## Data set on crystals of space group C2/m, with formation energy, density and volume per atom

Listed are 11 crystals of space group C2/m with their formation energy, density and volume per atom, as calculated in the unnamed code with r2SCAN.

| crystal | formation energy (eV/atom) | density (g/cm³) | volume per atom (Å³) |
|---|---|---|---|
| Ti2AlN3 | -1.680 | 4.976 | 9.2 |
| In2NiAu | -0.197 | 10.202 | 19.7 |
| ZrTiN2 | -1.890 | 6.380 | 10.9 |
| TaNbO5 | -2.968 | 6.079 | 13.8 |
| Al2GaCu3S6 | -0.737 | 3.738 | 18.8 |
| YSc5N6 | -2.122 | 4.606 | 12.0 |
| Cs2InCuO2 | -0.874 | 4.268 | 30.9 |
| SnPb3 | 0.058 | 10.149 | 30.3 |
| CaCu2Sn2 | -0.341 | 6.359 | 21.1 |
| TiNbN2 | -1.540 | 6.920 | 10.1 |
| TlAu7O4 | -0.080 | 11.992 | 19.0 |

On the whole, a higher formation energy went with a larger volume per atom in this table. The comparison of TlAu7O4 with Cs2InCuO2 ran the other way. With -0.080 eV/atom against -0.874 eV/atom, TlAu7O4 had the higher formation energy, yet its volume per atom of 19.0 Å³ was smaller than the 30.9 Å³ of Cs2InCuO2. A further case was recorded for Ti2AlN3 and TaNbO5. Of the two, Ti2AlN3 had the higher formation energy, at -1.680 eV/atom against -2.968 eV/atom. Its volume per atom, however, was smaller: 9.2 Å³ for Ti2AlN3 against 13.8 Å³ for TaNbO5. In formation energy, the table spanned -2.968 eV/atom (TaNbO5) to 0.058 eV/atom (SnPb3).